## Calculated change in volume per atom and distance to the site's neighbours of point defects in crystals that contain arsenic

The table below gives the change in volume per atom and distance to the site's neighbours for 7 point defects in crystals that contain arsenic. All values were obtained from rev-vdW-DF2 calculations carried out in VASP 6.6.1.

| crystal | crystal structure | defect | change in volume (%) | mean distance to neighbours (Å) |
|---|---|---|---|---|
| BAs | P6_3/mmc | Si-doped, cell of 48 atoms | -1.216 | 1.94 |
| Fe2AsCl | P4mm | 12.5% S | -0.962 | 2.24 |
| As5P | Aem2 | Se-doped, cell of 36 atoms | -0.416 | 2.58 |
| Ge2SbAsTe5 | P3m1 | In-doped, cell of 36 atoms | 0.316 | 3.07 |
| Ge2BiAsTe5 | P3m1 | 20% Br | 2.484 | 3.11 |
| WAsI | Pm | 25% Nb | 2.994 | 2.84 |
| As | R-3m | 12.5% Pb, +2.4% biaxial strain in the (0001) plane | 8.601 | 2.80 |

The change in volume per atom and the distance to the site's neighbours are positively correlated: where the change in volume per atom is larger, the distance to the site's neighbours is usually larger too. Comparing As with 12.5% Pb and In-doped Ge2SbAsTe5 shows a deviation from this behaviour, since As with 12.5% Pb combines a larger change in volume per atom (8.601 % against 0.316 %) with a distance to the site's neighbours that is smaller (2.80 Å against 3.07 Å).